Point defects in crystals that contain sulfur: maximum gap near the Fermi level and distance to the site's neighbours

We run PBEsol calculations in VASP on 9 point defects in crystals that contain sulfur and collect their maximum gap near the Fermi level and distance to the site's neighbours in the table below.

\begin{tabular}{lrrrr}
\hline
crystal & crystal structure & defect & max. gap near the Fermi level (eV) & mean distance to neighbours (Å) \\
\hline
K3Na3B2S6 & P-1 & Se-doped, cell of 28 atoms & 2.500 & 2.00 \\
ZrSeS & – & P-doped, sheet, cell of 36 atoms & 0.460 & 2.52 \\
ZnGa2S4 & I-4 & Al-doped, cell of 35 atoms & 2.273 & 2.28 \\
MoS2 & – & 4.17\% Sb, sheet & 1.504 & 2.78 \\
VAg3Se3S & R3m & P-doped, cell of 32 atoms & 0.469 & 2.36 \\
ZnHgS2 & P3m1 & Li-doped, cell of 36 atoms & 0.666 & 2.36 \\
Zn2SeS & R3m & 14.3\% P & 1.534 & 2.29 \\
ZnS & P6\_3mc & 4.17\% P & 1.779 & 2.30 \\
SnSeS & – & 25\% Cl, sheet & 0.920 & 2.79 \\
\hline
\end{tabular}

If we compare any two crystals, the one with the larger distance to the site's neighbours most often has the smaller maximum gap near the Fermi level. MoS2 with 4.17% Sb breaks this: its distance to the site's neighbours is 2.78 Å against 2.36 Å for P-doped VAg3Se3S, so it has the larger distance to the site's neighbours, yet its maximum gap near the Fermi level of 1.504 eV is larger than the 0.469 eV of P-doped VAg3Se3S. Se-doped K3Na3B2S6 has the largest maximum gap near the Fermi level in the table, 2.500 eV, and P-doped ZrSeS has the smallest, 0.460 eV. Among these crystals, 4 contain selenium. Their maximum gap near the Fermi level averages 0.846 eV, compared with 1.744 eV for the others.